We calculated the lattice parameter a and minimum direct gap of 10 crystals of space group Fm-3m that contain chlorine with WC, using SIESTA 5.4.2, and list them in the following table.

```
crystal	a (Å)	minimum direct gap (eV)
Cs2LiInCl6	10.288	2.586
Cs2AgSbCl6	10.537	2.274
Rb2SnCl6	9.971	2.012
K2SnCl6	9.865	1.919
Cs2PtCl6	10.130	1.821
Na2SnCl6	9.689	1.786
Rb2PtCl6	9.858	1.666
K2PtCl6	9.701	1.563
Li2PtCl6	9.363	1.327
Ag2PtCl6	9.249	1.068
```

Ag2PtCl6 sits at the bottom of the minimum direct gap range with 1.068 eV, and Cs2LiInCl6 at the top with 2.586 eV. Crystals with a larger lattice parameter a tend to have a larger minimum direct gap as well. Exceptions exist. One is Cs2AgSbCl6, whose lattice parameter a of 10.537 Å is larger than the 10.288 Å of Cs2LiInCl6, while its minimum direct gap of 2.274 eV is smaller than the 2.586 eV of Cs2LiInCl6.